# Crystals that contain oxygen compared by mean nearest-neighbour distance, shear modulus and elastic constant C33

Here we turn to 7 crystals that contain oxygen. Their mean nearest-neighbour distance, shear modulus and elastic constant C33, as calculated with PBEsol+U in SIESTA, are listed in the table that follows.

| crystal | mean nearest-neighbour distance (Å) | shear modulus (GPa) | C33 (GPa) |
|---|---|---|---|
| GaInCu2O4 (P-3m1) | 1.916 | 34.8 | 380.0 |
| GaIn2Cu3O6 (P-3m1) | 1.919 | 34.3 | 366.7 |
| NiO (R-3m) | 2.086 | 116.5 | 356.5 |
| ScIn2Cu3O6 (P-3m1) | 1.921 | 34.9 | 339.2 |
| ZrGeO4 (I-4m2) | 1.953 | 49.4 | 242.5 |
| Li2MoSnO6 (R-3) | 1.943 | 79.6 | 210.0 |
| SnO (rock salt) | 2.533 | 30.2 | 137.2 |

In the table, GaInCu2O4 has the highest elastic constant C33 and SnO the lowest, with values of 380.0 GPa and 137.2 GPa respectively. On the whole, crystals with a higher elastic constant C33 tend to have a smaller mean nearest-neighbour distance, although the trend is not without exceptions. NiO is one case that doesn't fit. Its elastic constant C33 of 356.5 GPa is higher than the 210.0 GPa of Li2MoSnO6. Its mean nearest-neighbour distance of 2.086 Å is larger than the 1.943 Å of Li2MoSnO6. For the 3 crystals that contain indium, the mean elastic constant C33 is 362.0 GPa, and for all the others it is 236.6 GPa. Calculations of this type leave open whether all the crystals listed can be made, and some of them have so far existed only on paper.